Below are the minimum optical phonon frequency and bulk modulus of 8 crystals that contain hafnium, all computed with PET-MAD-S 1.6 using UPET.

```
crystal   structure  min. optical phonon at Γ (cm⁻¹)  bulk modulus (GPa)
ZrHfCu         I4mm                            137.5              103.06
HfSiGe         Fdd2                            106.4              117.39
Zr2Hf3N5       C2/m                            103.8              218.53
Hf3TiC4      P4/mmm                            102.0              220.33
BaHfNCl         R3m                             90.4               63.38
Y2Hf3PC4        R3m                             66.1              145.87
HfGe5N8          Pm                             58.6              165.04
Hf4CdPd        C2/m                             17.0              111.47
```

The minimum optical phonon frequency says little about the bulk modulus in this set of crystals. Of all entries, ZrHfCu has the highest minimum optical phonon frequency (137.5 cm⁻¹) and Hf4CdPd the lowest minimum optical phonon frequency (17.0 cm⁻¹).